## Films that contain copper: surface energy and density of states near the Fermi level

I ran 16 films that contain copper through GPAW 26.7.0 at the r2SCAN level. The table gives their surface energy and density of states near the Fermi level.

| crystal | crystal structure | film | surface energy (J/m²) | DOS within 0.2 eV of the Fermi level (states/eV per atom) |
|---|---|---|---|---|
| Ti2Cu(001) | I4/mmm | 21.2 Å | 2.8 | 1.0 |
| Ni2Cu3(001) | C2/m | 3.9 Å | 2.6 | 1.7 |
| Cu6Ag(001) | C2/m | 5.7 Å | 1.9 | 0.3 |
| Cu2Pt(100) | P2_1/m | 8.9 Å | 1.9 | 0.4 |
| NiCu5(100) | C2/m | 6.1 Å | 1.6 | 0.4 |
| TiAlCoCu(110) | Pmm2 | 8.7 Å | 1.6 | 0.9 |
| MgAl2Cu(001) | Cmcm | 3.5 Å | 1.6 | 0.7 |
| AlCu(11-20) | WC type | 5.5 Å | 1.3 | 0.5 |
| CoCuSn2(10-10) | P-3m1 | 10.3 Å | 1.2 | 0.7 |
| Cu2Ag(10-10) | P-3m1 | 11.7 Å | 1.2 | 0.3 |
| Cu2PdSn(010) | P2_1/m | 4.4 Å | 1.0 | 0.5 |
| Cu2AgSn(11-20) | P-6m2 | 4.1 Å | 0.9 | 0.3 |
| Mg2Cu2SnSb(100) | Pmn2_1 | 4.3 Å | 0.9 | 0.3 |
| CuAuSnBi(11-20) | P3m1 | 4.4 Å | 0.5 | 0.3 |
| CuAgSn(001) | I4/mmm | 6.3 Å | 0.5 | 0.2 |
| Cu2GeSe3(010) | Imm2 | 11.7 Å | 0.3 | 0.1 |

Ti2Cu(001) has the highest surface energy, at 2.8 J/m². Cu2GeSe3(010) has the lowest, at 0.3 J/m². There is a rough trend. A higher surface energy mostly comes with a higher density of states near the Fermi level. Compare Cu6Ag(001) with CoCuSn2(10-10). Cu6Ag(001) has a higher surface energy (1.9 J/m² against 1.2 J/m²). Its density of states near the Fermi level, though, is lower: 0.3 states/eV per atom against 0.7 states/eV per atom. I split the table. The 6 crystals that contain tin average 0.8 J/m² in surface energy. The remaining ones average 1.7 J/m².